The table lists band gap and effective hole mass for 11 crystals of three elements, all calculated with PBEsol in SIESTA. These calculations use geometries relaxed earlier with PBE.

| crystal | structure | band gap (eV) | hole mass (mₑ) |
|---|---|---|---|
| AlGa4As5 | I-4 | 0.6 | 0.086 |
| Sc2InN3 | P-3m1 | 0.4 | 0.405 |
| Cs4Sb3As3 | Cm | 0.4 | 0.482 |
| Sc4GaN5 | R-3m | 0.3 | 0.636 |
| ZrSiC2 | P6_3mc | 0.8 | 0.737 |
| Al5InN6 | C2/m | 3.2 | 0.996 |
| Ge2N2O | Cmc2_1 | 2.4 | 1.516 |
| Hf5GeN8 | I-4 | 1.7 | 1.598 |
| Ta3NbO10 | Pmm2 | 1.6 | 1.783 |
| Mg4CdO5 | Immm | 2.1 | 1.803 |
| ZrTiO4 | Cmmm | 2.0 | 1.990 |

Where the band gap is larger, the effective hole mass tends to be larger as well. The trend fails for AlGa4As5 and Sc4GaN5. Although the band gap of AlGa4As5 is larger (0.6 eV, against 0.3 eV), its effective hole mass is smaller, at 0.086 mₑ against 0.636 mₑ.

ZrTiO4 has the largest effective hole mass, at 1.990 mₑ. AlGa4As5 has the smallest, at 0.086 mₑ. For the 4 entries that contain oxygen, the mean effective hole mass comes to 1.773 mₑ, against 0.706 mₑ for the others.

PBEsol tends to give band gaps below the measured values.